# Computed minimum direct gaps for crystals of space group P3m1 that contain sulfur

The following table presents calculated values of the minimum direct gaps for 8 crystals of space group P3m1 that contain sulfur. The calculations were performed in VASP 6.6.1 with HSEsol. Prior to these calculations, the crystal structures were relaxed with PBE+D3(BJ). Whereas the other quantities were calculated, the mean atomic mass is fixed by the chemical formula.

```
crystal     minimum direct gap (eV)  mean atomic mass (u)
LiScS2                         2.50                  29.0
SiSeS                          2.22                  46.4
Sn2SeS3                        1.97                  68.8
ZrSeS                          1.95                  67.4
Zr2SeS3                        1.78                  59.6
WMo3Se5S3                      1.71                  80.2
ZrSn3Se4S4                     1.53                  74.3
Ga2In2Se3S                     1.29                  79.8
```

The minimum direct gap ranges from 1.29 eV for Ga2In2Se3S to 2.50 eV for LiScS2. The mean atomic mass and the minimum direct gap tend to move in opposite directions: crystals with a higher mean atomic mass mostly show a smaller minimum direct gap. Compared with Zr2SeS3, Sn2SeS3 has the higher mean atomic mass (68.8 u against 59.6 u) and nevertheless the larger minimum direct gap (1.97 eV against 1.78 eV), contrary to the tendency.

These results do not indicate whether all of the crystals can be made. Some of them remain purely theoretical.